Using MACE 0.3.16 and MACE-MPA-0, we calculated the mean nearest-neighbour distance, elastic constant C11 and elastic constant C12 for 7 crystals of three elements, and the table shows the results.

```
crystal	structure	mean nearest-neighbour distance (Å)	C11 (GPa)	C12 (GPa)
TaMo3C4	Pm-3m	2.20	662.0	208.83
Al3WN4	P-6m2	2.06	515.6	165.61
TiNb4N5	I4/mmm	2.15	424.9	293.04
CrAlNi6	P4/mmm	2.49	351.2	72.47
Co2NiSn	Heusler	2.56	176.9	178.20
TiMoSi	half-Heusler	2.56	140.3	126.94
AlNiCu	I-4m2	2.41	113.3	92.93
```

Look down the table and a trend appears: crystals whose mean nearest-neighbour distance is larger usually have an elastic constant C11 that is lower. The trend does not hold for Co2NiSn and AlNiCu. With 2.56 Å against 2.41 Å, Co2NiSn is the one whose mean nearest-neighbour distance is larger, but its elastic constant C11 is higher (176.9 GPa against 113.3 GPa).